Table of effective electron mass and band gap for crystals that contain carbon

Ran 9 crystals that contain carbon in SIESTA with PBE. The table lists the resulting effective electron mass and band gap. Structures were relaxed beforehand with a different method, PBEsol. Mean atomic mass here is a formula value, not an output of the runs.

\begin{tabular}{lrrr}
\hline
crystal & mean atomic mass (u) & electron mass (mₑ) & band gap (eV) \\
\hline
Si3GeSnC (P1) & 47.93 & 0.2 & 0.3 \\
HfSi3C4 (P-4m2) & 38.85 & 0.4 & 0.6 \\
Si5CN8 (I-4) & 18.89 & 0.5 & 2.2 \\
Si3CO8 (C2/m) & 18.69 & 0.7 & 3.0 \\
LiMg2Ag3C4O12 (P1) & 28.15 & 0.7 & 1.9 \\
LiMgAgC2O6 (R3) & 23.56 & 0.9 & 2.5 \\
HfSi4C5 (P3m1) & 35.09 & 1.0 & 1.2 \\
Li3Mg2AgC4O12 (P1) & 18.97 & 1.3 & 3.0 \\
ZnCdC4S4N4 (I-4) & 29.29 & 5.0 & 3.7 \\
\hline
\end{tabular}

Largest value of effective electron mass is for ZnCdC4S4N4 (5.0 mₑ). Smallest is for Si3GeSnC (0.2 mₑ). Crystals with a larger band gap mostly have a larger effective electron mass too. Not without exceptions. Not all pairs follow. For Si3CO8, band gap is 3.0 eV and effective electron mass is 0.7 mₑ. For HfSi4C5, band gap is 1.2 eV and effective electron mass is 1.0 mₑ. So the larger band gap comes with the smaller effective electron mass here.